21 crystals of space group R-3m with their maximum zone-centre phonon frequency without LO shift and elastic constant C13, calculated with PET-OMat-S in UPET 0.3.1.

```
crystal     max. phonon at Γ, no LO shift (cm⁻¹)  C13 (GPa)
NiCu4                                     268.52       94.3
CoAuSi4                                   345.83       92.2
Cd2SbCl                                   121.50       27.2
Cu6Pt                                     247.78      102.4
ScAl2InN4                                 695.15       73.8
NbCr4C5                                   645.55      162.7
Mn2TeS                                    233.11       26.2
TaNb4N5                                   520.10      251.5
Zn4CdAu2Pd                                160.98       66.6
NaInTe2                                   156.67       15.8
Hf2Ti2C3N                                 675.22      124.2
CsLaCl4                                   234.44       14.0
HfTiGe2                                   271.19       95.7
Pt4GeTe5                                  153.03       78.4
Zr3Ge3N8                                  805.34      113.4
Hf3TaC4                                   696.08      138.7
Lu2BiSb                                   125.73       42.9
AlInAu2O4                                 660.42       98.4
Ta2NiRuSi2                                272.68      129.2
LaNbC2                                    601.80      114.3
Zr2BC                                     584.68      124.0
```

- Elastic constant C13 and maximum zone-centre phonon frequency without LO shift tend to rise together in this table.
- Against the trend, Ta2NiRuSi2 has a higher elastic constant C13 than ScAl2InN4, 129.2 GPa against 73.8 GPa, while its maximum zone-centre phonon frequency without LO shift of 272.68 cm⁻¹ is lower than the 695.15 cm⁻¹ of ScAl2InN4.
- Elastic constant C13 ranges from 14.0 GPa for CsLaCl4 to 251.5 GPa for TaNb4N5.